## Table of films that contain arsenic with surface energy and mean nearest-neighbour distance

We calculate surface energy and mean nearest-neighbour distance for 15 films that contain arsenic with PET-OMat-S, running UPET 0.3.1, and list the results below.

```
crystal            crystal structure    film  surface energy (J/m²)  mean nearest-neighbour distance (Å)
Ga3As2P(010)                    Imm2  11.8 Å                    0.6                                2.414
LaCo2As2(101)                 I4/mmm  11.2 Å                    0.9                                2.434
InAs(10-10)                 wurtzite   7.4 Å                    0.4                                2.635
Ga3AsP2(100)                  Cmc2_1  11.6 Å                    0.6                                2.375
Al2GaAs3(11-20)                 P3m1  10.0 Å                    0.7                                2.464
Ga2In3As4P(11-20)                R3m   6.3 Å                    0.5                                2.525
BaYAs(100)                    I4/mmm   6.7 Å                    0.1                                3.137
GaAs(110)                zinc blende  10.1 Å                    0.5                                2.476
HfNi4As2(001)               P4_2/mnm   7.5 Å                    1.5                                2.393
AlAs(11-20)                 wurtzite   6.0 Å                    0.7                                2.451
AlGa4As3P2(100)                I-4m2   7.9 Å                    0.6                                2.407
AlGa2As3(11-20)                 P3m1   6.1 Å                    0.6                                2.471
In4SbAsP2(010)                    Cm  10.7 Å                    0.4                                2.618
In3AsP2(100)                   I-4m2   4.3 Å                    0.4                                2.540
Al3As2P(11-20)                  P3m1   9.9 Å                    0.8                                2.406
```

We see a general tendency for a larger mean nearest-neighbour distance to go with a lower surface energy. LaCo2As2(101) and Ga3AsP2(100) do not fit the tendency. With the larger mean nearest-neighbour distance (2.434 Å against 2.375 Å), LaCo2As2(101) still has the higher surface energy (0.9 J/m² against 0.6 J/m²).